## Values of mean nearest-neighbour distance, lattice parameter b and Young's modulus in crystals of space group P2/m that contain nitrogen

Below are calculated mean nearest-neighbour distance, lattice parameter b and Young's modulus for 8 crystals of space group P2/m that contain nitrogen. The values come from PET-OMat-S calculations run in UPET 0.3.1.

<table>
<tr><th>crystal</th><th>mean nearest-neighbour distance (Å)</th><th>b (Å)</th><th>Young's modulus (GPa)</th></tr>
<tr><td>Sc2AlIn3N6</td><td>2.2193</td><td>3.2180</td><td>258.6</td></tr>
<tr><td>ScAl2In3N6</td><td>2.1913</td><td>3.1799</td><td>264.4</td></tr>
<tr><td>Hf2TiCrN4</td><td>2.1741</td><td>3.1387</td><td>336.3</td></tr>
<tr><td>HfTi2TaN4</td><td>2.1723</td><td>3.1008</td><td>347.8</td></tr>
<tr><td>TiNb7N8</td><td>2.1661</td><td>3.1076</td><td>264.3</td></tr>
<tr><td>HfTi2NbN4</td><td>2.1628</td><td>3.0992</td><td>347.7</td></tr>
<tr><td>HfTi2VN4</td><td>2.1377</td><td>3.0621</td><td>369.2</td></tr>
<tr><td>HfTiCr2N4</td><td>2.1095</td><td>3.0844</td><td>373.7</td></tr>
</table>

Crystals with a larger lattice parameter b tend to have a larger mean nearest-neighbour distance as well. TiNb7N8 has a larger lattice parameter b than HfTi2TaN4, 3.1076 Å against 3.1008 Å, but a smaller mean nearest-neighbour distance, 2.1661 Å against 2.1723 Å. This runs against the trend.

Within one group, the mean nearest-neighbour distance rises with each heavier member of the series HfTi2VN4 2.1377 Å, HfTi2NbN4 2.1628 Å, HfTi2TaN4 2.1723 Å. In the table, HfTiCr2N4 has the smallest mean nearest-neighbour distance, 2.1095 Å, and Sc2AlIn3N6 the largest, 2.2193 Å.